Results for crystals of space group Pm: maximum zone-centre phonon frequency without LO shift, mean nearest-neighbour distance and bulk modulus

The table below gives the maximum zone-centre phonon frequency without LO shift, mean nearest-neighbour distance and bulk modulus of 14 crystals of space group Pm. All values were calculated with SevenNet-0+D3(BJ) in SevenNet.

| crystal | max. phonon at Γ, no LO shift (cm⁻¹) | mean nearest-neighbour distance (Å) | bulk modulus (GPa) |
|---|---|---|---|
| InSb3Te5Se | 167.35 | 2.962 | 43 |
| Ga2BiSbTe6 | 192.64 | 2.752 | 27 |
| GeSn3Se7S | 263.87 | 2.625 | 25 |
| Ga3In5Se5S3 | 295.43 | 2.502 | 33 |
| HfSn3SeS7 | 303.50 | 2.570 | 32 |
| Mo4Te3Se5 | 318.56 | 2.570 | 52 |
| In8As3P5 | 330.34 | 2.558 | 59 |
| Ga8As3P5 | 337.03 | 2.373 | 75 |
| Mo4TeSe7 | 345.89 | 2.546 | 58 |
| W4Te3S5 | 399.67 | 2.486 | 49 |
| Mo2TeSeS2 | 399.82 | 2.473 | 56 |
| Al8As3P5 | 414.35 | 2.375 | 89 |
| MgHg3O4 | 501.11 | 2.121 | 95 |
| Mg3Zn4CdO8 | 587.56 | 1.990 | 126 |

The bulk modulus ranges from 25 GPa for GeSn3Se7S to 126 GPa for Mg3Zn4CdO8. On the whole, a higher maximum zone-centre phonon frequency without LO shift goes together with a higher bulk modulus in this table. Compare W4Te3S5 with In8As3P5. The maximum zone-centre phonon frequency without LO shift of W4Te3S5 is higher (399.67 cm⁻¹ against 330.34 cm⁻¹), while its bulk modulus is lower (49 GPa against 59 GPa), contrary to the tendency.